# Films that contain nickel: surface energy, maximum atomic spin moment and ionisation energy

The table lists surface energy, maximum atomic spin moment and ionisation energy for 6 films that contain nickel. All values were calculated with PBE in Quantum ESPRESSO.

```
crystal         crystal structure    film  surface energy (J/m²)  max. spin moment of an atom (μB)  ionisation energy (eV)
MgNiF4(100)                  Cmmm   9.9 Å                    0.6                             1.665                    6.85
NiAs2O6(11-20)              P-31m   4.9 Å                    0.9                             1.506                    6.96
CoNiF4(010)                  Cmmm  13.3 Å                    0.5                             2.651                    5.94
LiNiO2(100)                  C2/m   4.8 Å                    0.6                             0.632                    6.59
NiWO4(001)                   P2/c   5.0 Å                    0.8                             1.461                    6.52
MgNiO2(11-20)                R-3m   4.5 Å                    1.7                             1.110                    3.95
```

For ionisation energy, the top value is 6.96 eV, for NiAs2O6(11-20). The bottom value is 3.95 eV, for MgNiO2(11-20). In this table, maximum atomic spin moment and ionisation energy show no clear relation.